Below are the density of states near the Fermi level, work function and mean nearest-neighbour distance for 11 films with (100) faces. All values are my own calculations, done with AM05 in SIESTA.

| crystal | crystal structure | film | DOS within 0.2 eV of the Fermi level (states/eV per atom) | work function (eV) | mean nearest-neighbour distance (Å) |
|---|---|---|---|---|---|
| Al2WMoSi2(100) | – | 8 Å, Al at the surface | 0.8 | 3.0 | 2.580 |
| Ti3Nb3Se2O10(100) | – | 10 Å, Se at the surface | 0.5 | 5.1 | 2.029 |
| Ti3Nb3S2O10(100) | – | 10 Å, S at the surface | 0.5 | 5.2 | 2.008 |
| LaNi2Ge2(100) | I4/mmm | 8.3 Å | 0.7 | 3.6 | 2.458 |
| WMoSi2As2(100) | – | 8 Å, As at the surface | 0.7 | 4.7 | 2.607 |
| TiNbO4(100) | – | 10 Å, O at the surface | 0.4 | 4.8 | 1.921 |
| Y2AlNi2(100) | Immm | 8.3 Å | 0.9 | 3.1 | 2.564 |
| La2Bi(100) | I4/mmm | 6.9 Å | 1.6 | 2.1 | 3.346 |
| HfPtSi2(100) | Pmn2_1 | 6.2 Å | 0.4 | 4.3 | 2.525 |
| WMoSi2Ge2(100) | – | 8 Å, Ge at the surface | 0.6 | 4.3 | 2.593 |
| WMoSi4(100) | – | 8 Å, Si at the surface | 0.5 | 4.4 | 2.522 |

I get the largest mean nearest-neighbour distance for La2Bi(100), at 3.346 Å, and the smallest mean nearest-neighbour distance for TiNbO4(100), at 1.921 Å. On the whole, the mean nearest-neighbour distance is larger where the density of states near the Fermi level is higher. One pair that does not fit is Ti3Nb3Se2O10(100) (density of states near the Fermi level 0.5 states/eV per atom, mean nearest-neighbour distance 2.029 Å) and HfPtSi2(100) (density of states near the Fermi level 0.4 states/eV per atom, mean nearest-neighbour distance 2.525 Å). The density of states near the Fermi level of Ti3Nb3Se2O10(100) is higher, and still its mean nearest-neighbour distance is smaller.